This page collects calculated band gaps for 10 crystals that contain selenium. The calculations used LDA (VWN) as implemented in FLEUR MaX-R8.1. All calculations start from structures relaxed with PBEsol. Mean atomic masses come directly from the formulas, not from the calculations.

```
crystal             mean atomic mass (u)  band gap (eV)
In6Se7 (P2_1/m)                       96           0.00
TeSe (P4/mmm)                        103           0.00
Ca2TeSe (P4/nmm)                      72           1.31
HgCdSe2 (P3m1)                       118           0.00
BeSe (zinc blende)                    44           2.48
Cd4Te3Se (P3m1)                      114           0.18
Ge2TeSe (R3m)                         88           0.44
KLiSe (P4/nmm)                        42           2.45
AgSbSe2 (R-3m)                        97           0.00
RbLaSe2 (R-3m)                        96           2.12
```

Crystals with a larger band gap mostly have a lower mean atomic mass. Cd4Te3Se goes against this tendency. Its band gap is larger than that of In6Se7 (0.18 eV against 0.00 eV), yet its mean atomic mass is higher (114 u against 96 u).